Point defects in crystals that contain arsenic, with calculated outward shift of the neighbours, defect formation energy, maximum shift of a host atom and density of states near the Fermi level

Using VASP and r2SCAN, the outward shift of the neighbours, defect formation energy, maximum shift of a host atom and density of states near the Fermi level were calculated for 7 point defects in crystals that contain arsenic. The results are tabulated below.

| crystal | crystal structure | defect | mean outward shift of neighbours (Å) | defect formation energy (eV) | max. shift of a host atom (Å) | DOS within 0.4 eV of the Fermi level (states/eV per atom) |
|---|---|---|---|---|---|---|
| CaPd2As2 | I4/mmm | As-on-Pd antisite, cell of 25 atoms | 0.28 | 2.2 | 0.290 | 0.3 |
| Ga2SbAs | P3m1 | Ga-on-As antisite, cell of 36 atoms | -0.06 | 1.6 | 0.077 | 0.2 |
| Pd2As | P-62m | Pd vacancy (11-fold site), cell of 26 atoms | 0.01 | 0.0 | 0.092 | 0.5 |
| GaBAsP | P3m1 | P-on-B antisite, cell of 36 atoms | 0.28 | 1.1 | 0.366 | 0.1 |
| Na5Cd2As3 | I4/mmm | Cd vacancy, cell of 29 atoms | 0.13 | 1.8 | 0.509 | 0.4 |
| BaNiRuAs2 | I-4m2 | Ba vacancy, cell of 24 atoms | 0.01 | 2.3 | 0.207 | 0.7 |
| CdPd5As | P4/mmm | Pd-on-Cd antisite, cell of 28 atoms | -0.03 | 1.4 | 0.043 | 0.4 |

A larger maximum shift of a host atom usually goes with a larger outward shift of the neighbours in this table. The trend does not hold for the Cd vacancy in Na5Cd2As3 and the As-on-Pd antisite in CaPd2As2. Although the maximum shift of a host atom of the Cd vacancy in Na5Cd2As3 is larger (0.509 Å compared with 0.290 Å), its outward shift of the neighbours of 0.13 Å is smaller than the 0.28 Å of the As-on-Pd antisite in CaPd2As2. The energies listed are those of neutral defects, taking the pure elements as the source and sink of the exchanged atoms.